**Calculated change in volume per atom and distance to the site's neighbours of point defects in crystals that contain aluminium**

The change in volume per atom and distance to the site's neighbours listed here for 14 point defects in crystals that contain aluminium are calculated values. We obtained them with PBEsol in VASP 6.6.1.

| crystal | crystal structure | defect | change in volume (%) | mean distance to neighbours (Å) |
|---|---|---|---|---|
| AlIn3N4 | Pm | Si-doped, cell of 32 atoms | -0.164 | 1.81 |
| Al3Ga4P3N4 | Cm | 12.5% C | 0.232 | 1.97 |
| AlGa3P2N2 | P3m1 | Pb-doped, cell of 32 atoms | 3.877 | 2.36 |
| AlGa2P3 | Imm2 | 6.67% S | -0.218 | 2.44 |
| Al2In4Sb3As3 | P3m1 | Ge-doped, cell of 36 atoms | -1.524 | 2.51 |
| Al2In2Sb3P | R3m | Ge-doped, cell of 32 atoms | 0.113 | 2.57 |
| Al2AsP | R3m | 25% Sn | 3.342 | 2.57 |
| Al2Ga3As5 | R3m | Sn-doped, cell of 30 atoms | 1.658 | 2.57 |
| Al4Ga2As3P3 | Pm | Sn-doped, cell of 24 atoms | 2.087 | 2.58 |
| InAlSb2 | R3m | Ge-doped, −1% biaxial strain in the (0001) plane, cell of 28 atoms | 0.290 | 2.69 |
| Al3Cu4Ag3 | P3m1 | 6.25% Pt | 0.608 | 2.74 |
| Al3InSb3As | R3m | Hg-doped, cell of 32 atoms | -0.553 | 2.74 |
| TiAl | P4/mmm | W-doped, cell of 32 atoms | -0.512 | 2.79 |
| AlGa2In3As6 | P3m1 | Te-doped, cell of 36 atoms | 2.183 | 2.79 |

In this table the distance to the site's neighbours and the change in volume per atom show no clear relation. Of the crystals in the table, 4 contain antimony. Their change in volume per atom averages -0.419 %, while the other crystals average 1.309 %. Of the crystals listed, Pb-doped AlGa3P2N2 has the largest change in volume per atom (3.877 %) and Ge-doped Al2In4Sb3As3 the smallest (-1.524 %).